Crystals that contain arsenic: density, transverse speed of sound and formation energy

With MACE-MPA-0 in MACE, the density, transverse speed of sound and formation energy were calculated for 13 crystals that contain arsenic. The table collects the results.

```
crystal          structure  density (g/cm³)  transverse speed of sound (km/s)  formation energy (eV/atom)
Cu3AsSe4             P-43m              5.4                               1.5                     -0.1454
Sr4Pd8BiSbAs4P2       I4mm              7.5                               1.7                     -0.7397
CsLaNi4As4            C2/m              6.8                               1.8                     -0.4884
BaCaPd4As4          I4/mmm              7.2                               1.9                     -0.7253
Hf5As5O2              C2/m             10.5                               2.2                     -1.4073
PdAs2                 C2/c              7.0                               2.3                     -0.2827
Th2AsIO2              P4mm              9.2                               2.3                     -2.5894
Eu3Zn6AsP5            P31m              5.9                               2.5                     -0.7373
Fe3As                Pm-3n              8.3                               2.6                     -0.0153
Li4Zn4As3P           P-43m              4.4                               2.9                     -0.5272
AlGa2As2P             P3m1              4.3                               3.0                     -0.4276
TaNbAsP               P3m1              9.7                               3.3                     -0.7506
B3SbAsP               Imm2              5.0                               3.6                      0.0693
```

No clear connection between transverse speed of sound and density can be seen in these data. Of all entries, B3SbAsP has the highest transverse speed of sound (3.6 km/s) and Cu3AsSe4 the lowest (1.5 km/s). The 6 crystals that contain phosphorus have a mean transverse speed of sound of 2.8 km/s. For the others, the mean is 2.1 km/s.